Table of electron affinity and ionisation energy for films with (11-20) faces

For 12 films with (11-20) faces, the electron affinity and ionisation energy given here come from revPBE+D3(BJ) calculations run in CP2K. The crystal structures were relaxed beforehand with PBEsol.

```
crystal            crystal structure    film  electron affinity (eV)  ionisation energy (eV)
AlGa2In2P5(11-20)                R3m   6.0 Å                    4.74                   5.334
NaBiS2(11-20)                   R-3m  12.0 Å                    3.01                   4.673
LaLuCO(11-20)                    R3m   7.1 Å                    1.65                   2.376
GaIn3AsN3(11-20)                P3m1   7.1 Å                    4.34                   4.479
CdTe(11-20)                 wurtzite   4.6 Å                    2.83                   5.463
MgZnCd2S4(11-20)                P3m1   6.0 Å                    3.51                   6.029
Ge3C(11-20)                     P3m1   7.2 Å                    4.30                   4.337
GaAlAs2(11-20)                   R3m  12.1 Å                    4.09                   5.070
Li2SnN2(11-20)                 P-3m1   8.1 Å                    3.50                   4.124
MgO(11-20)                  wurtzite   9.9 Å                    2.25                   5.356
Al5SbAs4(11-20)                  R3m   6.1 Å                    5.04                   5.124
ZnSiN2(11-20)                   P3m1   4.6 Å                    4.26                   5.444
```

- The table gives no sign of a systematic relation between electron affinity and ionisation energy.
- For the 3 crystals that contain aluminium, the mean electron affinity comes to 4.62 eV, while the other crystals give 3.29 eV.
- Similar electron affinities (3.51 eV for MgZnCd2S4(11-20), 3.50 eV for Li2SnN2(11-20)) come here with clearly different ionisation energies, 6.029 eV and 4.124 eV.